This table contains 12 films with (110) faces. Their work function and surface energy were computed in GPAW with PBEsol.

```
crystal       crystal structure    film  work function (eV)  surface energy (J/m²)
WMo6(110)                  C2/m   4.3 Å                 4.4                   3.28
WMoSi4(110)                Imma   3.9 Å                 4.9                   2.75
TaNb(110)             CsCl type  11.6 Å                 4.7                   2.45
Cu(110)                     fcc   3.8 Å                 4.5                   1.89
NbZn2Fe(110)             P4/mmm   3.9 Å                 4.2                   1.84
ScAlAg2(110)            Heusler   6.9 Å                 4.0                   1.34
IrMoO5(110)                Amm2   6.8 Å                 6.4                   1.13
Ga2Cu(110)         antifluorite   4.1 Å                 4.5                   1.03
Mg2Sn(110)         antifluorite   7.1 Å                 4.2                   0.72
InP(110)              rock salt   3.9 Å                 4.7                   0.61
SnAs(110)             rock salt  12.1 Å                 4.5                   0.58
SnSb(110)             rock salt   8.6 Å                 4.7                   0.46
```

In this set, the surface energy and the work function appear to be unrelated. For the 3 entries that contain tin, the mean surface energy comes to 0.59 J/m². The other entries give a mean of 1.81 J/m².